# The effective electron mass and minimum direct gap of crystals of three elements

For 12 crystals of three elements, the table gives the effective electron mass and minimum direct gap. The values come from calculations with AM05, carried out in SIESTA. The calculations start from structures relaxed with another method, PBE. No calculation enters the mean atomic mass. It is derived from the formula of each crystal.

```
crystal   structure  mean atomic mass (u)  electron mass (mₑ)  minimum direct gap (eV)
GaAlN2         P3m1                  31.2                 0.2                     2.66
Sr3Ti2O7     I4/mmm                  39.2                 0.6                     2.14
ZrSi5N8          Pm                  24.6                 1.1                     2.57
HfSi5N8          Pm                  30.8                 0.9                     2.89
LiInBr2      P4/mmm                  70.4                 0.3                     1.63
LaAsSe3      P2_1/m                  90.1                 0.4                     0.61
Mg5ZnO6        C2/m                  23.6                 0.3                     3.72
SiGe3O8        Cmmm                  31.2                 0.3                     1.63
Al2GaSb3       Imm2                  81.5                 0.1                     0.77
Al3Sb2As      P-4m2                  66.6                 0.1                     0.80
HfSiO4         Ima2                  45.1                 2.2                     5.00
AlInO3           R3                  38.0                 0.3                     2.34
```

Among these crystals, HfSiO4 reaches the largest minimum direct gap. The crystal with the smallest minimum direct gap is LaAsSe3. Where the minimum direct gap is larger, the mean atomic mass is usually lower. Compare HfSiO4 with ZrSi5N8. The minimum direct gap is 5.00 eV for HfSiO4 and 2.57 eV for ZrSi5N8. The mean atomic mass, however, is 45.1 u for HfSiO4 and 24.6 u for ZrSi5N8, so it is higher for HfSiO4. Of the crystals in the table, 5 contain oxygen. Their minimum direct gap averages 2.97 eV, against 1.70 eV for the others.